The table below lists the calculated distance to the site's neighbours, change in volume per atom and substitution energy of 14 point defects in crystals that contain tungsten. All values were obtained with PBE+D3(BJ) in GPAW 26.7.0.

| crystal | crystal structure | defect | mean distance to neighbours (Å) | change in volume (%) | substitution energy (eV) |
|---|---|---|---|---|---|
| WMoSe2S2 | P-6m2 | Bi-doped, cell of 24 atoms | 2.639 | 5.2 | 5.26 |
| NbW3S8 | P-6m2 | Sb-doped, cell of 36 atoms | 2.767 | 1.5 | 2.83 |
| W2Mo2Se3S5 | P3m1 | Sb-doped, cell of 36 atoms | 2.734 | 1.1 | 2.75 |
| WSeS | P6_3mc | Sb-doped, cell of 24 atoms | 2.773 | 1.0 | 2.16 |
| WMoTeS3 | P-6m2 | Br-doped, cell of 36 atoms | 2.643 | 0.9 | 1.90 |
| TaWS4 | P-6m2 | As-doped, cell of 24 atoms | 2.638 | 0.4 | 2.42 |
| WMo2SeS5 | P3m1 | Al-doped, cell of 36 atoms | 2.398 | 0.3 | 2.79 |
| TaWSe3S | P3m1 | P-doped, cell of 24 atoms | 2.445 | 0.0 | 2.00 |
| NbWSe2S2 | P-6m2 | Mo-doped, cell of 24 atoms | 2.436 | 0.0 | -0.19 |
| TaWSe2S2 | P-6m2 | Nb-doped, cell of 24 atoms | 2.466 | -0.1 | -0.03 |
| W4Te3S5 | P3m1 | Nb-doped, cell of 36 atoms | 2.465 | -0.2 | -1.38 |
| WSe2 | P6_3/mmc | As-doped, cell of 24 atoms | 2.529 | -0.9 | 1.52 |
| WMoSe4 | P-6m2 | V-doped, −1.6% biaxial strain in the (0001) plane, cell of 24 atoms | 2.469 | -0.9 | 0.16 |
| WTeSe | P6_3mc | As-doped, cell of 24 atoms | 2.555 | -1.7 | 0.62 |

The change in volume per atom ranges from -1.7 % for As-doped WTeSe to 5.2 % for Bi-doped WMoSe2S2. There is a general tendency for the change in volume per atom to be larger where the substitution energy is higher. One departure from the rule concerns As-doped WSe2 and Mo-doped NbWSe2S2. Although As-doped WSe2 has the higher substitution energy (1.52 eV, compared with -0.19 eV), its change in volume per atom of -0.9 % is smaller than the 0.0 % of Mo-doped NbWSe2S2. For the 11 members of the table that contain sulfur, the mean change in volume per atom comes to 0.9 %. The other crystals reach a mean of -1.2 %.

The defects considered here are neutral, and their energies refer to atoms exchanged with the pure elements.